# Crystals of space group P31m that contain sulfur and their calculated minimum optical phonon frequency, lattice parameter c, maximum zone-centre phonon frequency without LO shift and bulk modulus

The following table summarises the minimum optical phonon frequency, lattice parameter c, maximum zone-centre phonon frequency without LO shift and bulk modulus obtained so far for 6 crystals of space group P31m that contain sulfur. Every value comes from a calculation with PBE, run in the unnamed plane-wave code.

```
crystal        min. optical phonon at Γ (cm⁻¹)  c (Å)  max. phonon at Γ, no LO shift (cm⁻¹)  bulk modulus (GPa)
Cd6Te2SeS3                                  35  7.178                                   246               43.73
Zn6Te2SeS3                                  54  6.661                                   284               55.14
Hg6Te2SeS3                                  18  7.260                                   228               41.21
Mg6Te2SeS3                                  66  6.896                                   331               43.84
Mg3Zn3TeSe3S2                               55  6.747                                   350               50.59
Zn3Cd3TeSe3S2                               43  6.906                                   277               49.71
```

The maximum zone-centre phonon frequency without LO shift ranges from 228 cm⁻¹ for Hg6Te2SeS3 up to 350 cm⁻¹ for Mg3Zn3TeSe3S2. In most cases, the crystals whose maximum zone-centre phonon frequency without LO shift is higher are also those whose minimum optical phonon frequency is higher. This tendency does not hold everywhere. Mg3Zn3TeSe3S2 has a higher maximum zone-centre phonon frequency without LO shift than Mg6Te2SeS3 (350 cm⁻¹ against 331 cm⁻¹), yet its minimum optical phonon frequency of 55 cm⁻¹ is lower than the 66 cm⁻¹ of Mg6Te2SeS3. Along Zn6Te2SeS3 284 cm⁻¹, Cd6Te2SeS3 246 cm⁻¹, Hg6Te2SeS3 228 cm⁻¹, where only one element is replaced by the next one down its group, each step brings a drop in the maximum zone-centre phonon frequency without LO shift.

Not all of the crystals considered here are necessarily accessible in practice, as calculations of this kind cannot show that, and some exist only on paper.